**Table of Fermi velocity and density for crystals that contain tellurium**

This table collects calculated values of Fermi velocity and density for 11 crystals that contain tellurium. The calculations used WC as implemented in SIESTA.

```
crystal  structure  mean Fermi velocity (×10⁵ m/s)  density (g/cm³)
Cd2TeSe     P4/mmm                             4.6              7.2
HgTe      P6_3/mmc                             3.7              8.2
Ga2TeS      P4/mmm                             9.0              5.7
TaTeF2      P4/mmm                             5.2              6.6
GaTe     rock salt                            11.6              6.5
LaTe     rock salt                             6.8              6.7
VTeF2       P4/mmm                             2.6              4.7
AgInTe2        R3m                             3.2              5.8
InTe     rock salt                            10.0              6.8
AlTe     rock salt                            10.0              5.2
AgTe2Se     I4/mmm                             7.5              7.2
```

No clear trend links the Fermi velocity to the density here.